Calculated band gap and formation energy for 9 crystals of space group C2 that contain nitrogen. Method PBEsol, program VASP. The mean atomic mass column comes from the formula, not from the calculations.

```
crystal       band gap (eV)  formation energy (eV/atom)  mean atomic mass (u)
Ga2In8As8PN            0.00                       −0.14                    85
Zr2Hf2TaNbN6           0.00                       −1.72                    75
Nb2WCN2                0.00                       −0.91                    68
ZrHfMo2N4              0.00                       −1.19                    65
ScGa2In3N6             0.96                       −0.28                    51
Al3InAs2N2             0.88                       −0.59                    47
Si2Ge3PbN8             1.30                       −0.24                    42
Sc2In2N3F3             1.72                       −1.80                    42
ZrSi2Ge3N8             1.71                       −0.67                    34
```

Where the mean atomic mass is higher, the band gap is mostly smaller. Exception: ScGa2In3N6 has the higher mean atomic mass (51 u vs 47 u for Al3InAs2N2), but its band gap is larger (0.96 eV vs 0.88 eV).